This table gives calculated volume per atom and density for 8 crystals that contain potassium. The calculations used PBEsol and were run in VASP. The mean atomic mass is not a calculated result. It follows from the formula.

\begin{tabular}{lrrrr}
\hline
crystal & structure & volume per atom (Å³) & density (g/cm³) & mean atomic mass (u) \\
\hline
K2AuH3 & P-6m2 & 15.76 & 4.885 & 46.37 \\
KZnF3 & cubic perovskite & 13.35 & 4.017 & 32.29 \\
KF & CsCl type & 16.00 & 3.015 & 29.05 \\
RbK2YF6 & I4mm & 22.11 & 2.753 & 36.66 \\
KBr & P1 & 35.94 & 2.749 & 59.50 \\
K3Li & Fm-3m & 55.81 & 0.924 & 31.06 \\
KBr & zinc blende & 49.06 & 2.014 & 59.50 \\
KBr & P-3m1 & 35.25 & 2.803 & 59.50 \\
\hline
\end{tabular}

Crystals with a larger volume per atom tend to have a lower density. K2AuH3 and KZnF3 go against this. K2AuH3 has the larger volume per atom (15.76 Å³ against 13.35 Å³), yet its density is higher (4.885 g/cm³ against 4.017 g/cm³). With a mean atomic mass of 46.37 u against 32.29 u, K2AuH3 is denser than KZnF3. That is enough to make up for its larger volume per atom. By volume per atom, K3Li comes out on top with 55.81 Å³ and KZnF3 at the bottom with 13.35 Å³.